### Computed minimum optical phonon frequency and maximum zone-centre phonon frequency without LO shift for a set of crystals of three elements

This table gives calculated minimum optical phonon frequency and maximum zone-centre phonon frequency without LO shift for 10 crystals of three elements. The method is PET-OMat-S, and the program is UPET.

```
crystal	min. optical phonon at Γ (cm⁻¹)	max. phonon at Γ, no LO shift (cm⁻¹)
Hf2VC3 (I4/mmm)	134.40	745.26
Li3AgSe2 (Cmme)	-77.40	573.48
In5BP6 (Cm)	59.88	552.45
In2Ni6C (Fm-3m)	88.63	595.79
CoCu2Sn (P4mm)	99.60	206.61
Cs2PdC2 (P-3m1)	25.06	1829.14
In4CuAg3 (Pmm2)	37.39	153.80
InCuSe2 (P-4m2)	50.33	197.65
In2HgS4 (I-4)	48.39	301.77
Ga3In2As5 (R3m)	34.79	248.62
```

The minimum optical phonon frequency does not follow the maximum zone-centre phonon frequency without LO shift in any clear way within this set. The minimum optical phonon frequency ranges from -77.40 cm⁻¹ for Li3AgSe2 to 134.40 cm⁻¹ for Hf2VC3.

A negative value in the frequency column is an imaginary frequency by convention. It indicates that this form of the structure is not stable.